## Crystals that contain bromine: effective electron mass, effective hole mass and minimum direct gap

The table holds 10 crystals that contain bromine. It lists their effective electron mass, effective hole mass and minimum direct gap. VASP 6.6.1 was used to compute these with r2SCAN. Unlike the other values, the mean atomic mass is not computed. It comes from the formula alone.

```
crystal	structure	electron mass (mₑ)	mean atomic mass (u)	hole mass (mₑ)	minimum direct gap (eV)
BiBr3	P6_3/m	0.94	112	0.840	3.28
Cs4CaPb3Br12	Im-3m	0.30	108	0.303	2.84
LiPbBr3	cubic perovskite	0.22	91	0.165	2.00
SnBrCl	Cmmm	0.30	78	0.665	2.20
KAgBr2	P-3m1	0.32	77	1.165	2.93
Cs2GeSnBr2Cl4	I4/mmm	0.12	76	0.079	0.68
CsAlBr2Cl2	R3m	0.40	65	1.081	2.38
CaBrCl	Cmmm	0.72	52	2.076	5.39
NaBr	Cmcm	0.35	51	1.400	4.56
NaBrO3	R3m	0.63	30	0.971	3.88
```

- The effective hole mass ranges from 0.079 mₑ to 2.076 mₑ. The low end is Cs2GeSnBr2Cl4. The high end is CaBrCl.
- Crystals with a larger minimum direct gap mostly have a larger effective hole mass as well. This is a tendency, not a strict rule.
- Compare BiBr3 with CsAlBr2Cl2. The minimum direct gap is larger for BiBr3, at 3.28 eV against 2.38 eV. The effective hole mass of BiBr3, 0.840 mₑ, is nevertheless smaller than that of CsAlBr2Cl2, 1.081 mₑ.
- The mean effective hole mass is 0.488 mₑ for the 3 crystals that contain caesium. It is 1.040 mₑ for the others.